Minimum direct gap, electron affinity and ionisation energy of sheets that contain selenium

For 11 sheets that contain selenium we computed the minimum direct gap, electron affinity and ionisation energy with LDA in VASP 6.6.1, and the results are collected in the table. We did not relax the structures with the same method. They had been relaxed with rVV10 before these calculations.

| crystal | form | minimum direct gap (eV) | electron affinity (eV) | ionisation energy (eV) |
|---|---|---|---|---|
| Sc2Ge2Se5 | 2 layers | 0.85 | 5.2 | 6.08 |
| Bi4Se3S3 | single layer | 1.08 | 4.7 | 5.62 |
| MoSe2 | single layer | 1.39 | 4.2 | 5.60 |
| Sb2Se3 | single layer | 0.77 | 4.9 | 5.54 |
| GeSnSb4Se8 | 2 layers | 0.24 | 5.3 | 5.47 |
| WSe2 | 2 layers | 1.45 | 4.0 | 5.26 |
| PbAs2Te2Se2 | 2 layers | 0.44 | 4.9 | 5.22 |
| Ge2SeS | single layer | 1.43 | 3.6 | 5.07 |
| GeSe | 4 layers | 0.89 | 4.1 | 4.94 |
| SnSe | single layer | 0.95 | 3.8 | 4.70 |
| HfIn2Se3 | single layer | 0.58 | 3.9 | 4.36 |

Among these crystals, HfIn2Se3 has the lowest ionisation energy, 4.36 eV, while Sc2Ge2Se5 has the highest ionisation energy, 6.08 eV. A larger electron affinity is usually found in the crystals with a higher ionisation energy, although not in every case. Compare Bi4Se3S3 with GeSnSb4Se8. Although Bi4Se3S3 has a higher ionisation energy (5.62 eV versus 5.47 eV), its electron affinity is smaller (4.7 eV versus 5.3 eV). A similar ionisation energy does not mean a similar electron affinity. WSe2 and PbAs2Te2Se2 have 5.26 eV and 5.22 eV for the ionisation energy, but 4.0 eV and 4.9 eV for the electron affinity.